Minimum direct gap, formation energy and mean nearest-neighbour distance of crystals of space group Cm that contain selenium

Below are the minimum direct gap, formation energy and mean nearest-neighbour distance of 18 crystals of space group Cm that contain selenium. Each value comes from an r2SCAN+D3(BJ) calculation carried out in VASP.

```
crystal       minimum direct gap (eV)  formation energy (eV/atom)  mean nearest-neighbour distance (Å)
Mo4Se5S3                        1.580                       -0.86                                 2.45
ZrHf2TiSe6S2                    0.251                       -1.57                                 2.58
In2TeSe                         0.691                       -0.54                                 2.71
ZrHfSe2S2                       0.940                       -1.72                                 2.58
Sn2Se3S                         1.271                       -0.47                                 2.65
W2MoSe2S4                       1.519                       -0.89                                 2.43
BiSb5Te7Se2                     0.329                       -0.18                                 2.96
Bi4TeSe5                        0.545                       -0.41                                 2.91
Pt2Sn2SeS7                      1.610                       -0.55                                 2.45
Ga3InSe4                        1.157                       -0.66                                 2.47
W4Te3Se5                        1.190                       -0.40                                 2.58
ZrHf2Se5S                       1.014                       -1.62                                 2.62
Ga6Te2Se3S                      1.208                       -0.59                                 2.45
Zr2HfSnSe8                      0.745                       -1.27                                 2.67
W5Se4S6                         1.542                       -0.83                                 2.43
Zr2Se3S                         0.753                       -1.65                                 2.62
GeSnBi4Se8                      0.183                       -0.38                                 2.82
W3TeSe2S3                       1.178                       -0.68                                 2.47
```

Crystals with a larger mean nearest-neighbour distance tend to have a smaller minimum direct gap. Not every pair fits, however. Compared with ZrHf2TiSe6S2, Sn2Se3S has the larger mean nearest-neighbour distance, 2.65 Å against 2.58 Å, and still its minimum direct gap of 1.271 eV is larger than the 0.251 eV of ZrHf2TiSe6S2. Of the crystals in the table, Pt2Sn2SeS7 has the largest minimum direct gap, at 1.610 eV, while GeSnBi4Se8 has the smallest, at 0.183 eV.